Density and mean nearest-neighbour distance for crystals that contain aluminium

The table lists density and mean nearest-neighbour distance for 13 crystals that contain aluminium, calculated with PET-OMAD-S in UPET. Mean atomic masses come from the formulas, not from the calculations.

```
crystal             density (g/cm³)  mean atomic mass (u)  mean nearest-neighbour distance (Å)
Al2CoOs (P4/mmm)             10.090                    76                               2.5305
MgHfAl2O6 (P4/mmm)            6.181                    35                               1.9497
AlGaSbAs (C2/m)               6.018                    73                               2.7128
YAlIn2N4 (P3m1)               5.631                    50                               2.0664
Li2AlPb (P4/mmm)              5.596                    62                               2.8807
AlGaIn2Sb4 (R3m)              5.331                   102                               2.7112
AlGa2InSb4 (Pm)               5.301                    96                               2.6687
Al2Ru (P4/mmm)                5.199                    52                               2.5249
Sc2Al3InN6 (Amm2)             5.056                    31                               2.0451
Al6GaInN8 (Pm)                4.263                    29                               1.9074
YAl3 (Cu3Au type)             3.741                    42                               2.9873
Al3Ga2P4N (Cm)                3.327                    36                               2.1858
Li3AlH6 (R-3)                 1.049                     5                               1.7860
```

Where the mean atomic mass is higher, the mean nearest-neighbour distance is usually larger too. Compare Al2CoOs and YAl3: the mean atomic mass is higher for Al2CoOs (76 u, against 42 u), but the mean nearest-neighbour distance is smaller (2.5305 Å, against 2.9873 Å). Mean nearest-neighbour distance ranges from 1.7860 Å for Li3AlH6 to 2.9873 Å for YAl3.